Listed: 14 crystals of two elements, with their minimum direct gaps from r2SCAN calculations in VASP 6.6.1. All structures were first relaxed with PBE. No calculation is needed for the mean atomic mass, which follows from the formula.

```json
[
  {"crystal": "HfO2 (P4_2/nmc)", "mean atomic mass (u)": 70.2, "minimum direct gap (eV)": 5.2},
  {"crystal": "TiO2 (P6_222)", "mean atomic mass (u)": 26.6, "minimum direct gap (eV)": 3.8},
  {"crystal": "Ta2O5 (C2/c)", "mean atomic mass (u)": 63.1, "minimum direct gap (eV)": 3.7},
  {"crystal": "LaBr3 (P6_3/m)", "mean atomic mass (u)": 94.7, "minimum direct gap (eV)": 3.6},
  {"crystal": "Ta2O5 (Pmm2)", "mean atomic mass (u)": 63.1, "minimum direct gap (eV)": 3.1},
  {"crystal": "ZnTe (zinc blende)", "mean atomic mass (u)": 96.5, "minimum direct gap (eV)": 1.7},
  {"crystal": "Si6Ge (R3m)", "mean atomic mass (u)": 34.4, "minimum direct gap (eV)": 1.5},
  {"crystal": "SiC (Imm2)", "mean atomic mass (u)": 20.0, "minimum direct gap (eV)": 1.4},
  {"crystal": "ZnO (P4_2/mnm)", "mean atomic mass (u)": 40.7, "minimum direct gap (eV)": 1.1},
  {"crystal": "Na3Sb (P6_3/mmc)", "mean atomic mass (u)": 47.7, "minimum direct gap (eV)": 0.9},
  {"crystal": "CrSi2 (P6_222)", "mean atomic mass (u)": 36.1, "minimum direct gap (eV)": 0.8},
  {"crystal": "Si3Sn (R3m)", "mean atomic mass (u)": 50.7, "minimum direct gap (eV)": 0.5},
  {"crystal": "Si5Sn3 (Pm)", "mean atomic mass (u)": 62.1, "minimum direct gap (eV)": 0.3},
  {"crystal": "Cu2Te (antifluorite)", "mean atomic mass (u)": 84.9, "minimum direct gap (eV)": 0.2}
]
```

The largest minimum direct gap belongs to HfO2, at 5.2 eV. The smallest belongs to Cu2Te, at 0.2 eV. The minimum direct gap does not follow the mean atomic mass in any clear way. Though Ta2O5 (Pmm2) and Si5Sn3 differ little in mean atomic mass (63.1 u against 62.1 u), their minimum direct gaps differ clearly (3.1 eV against 0.3 eV).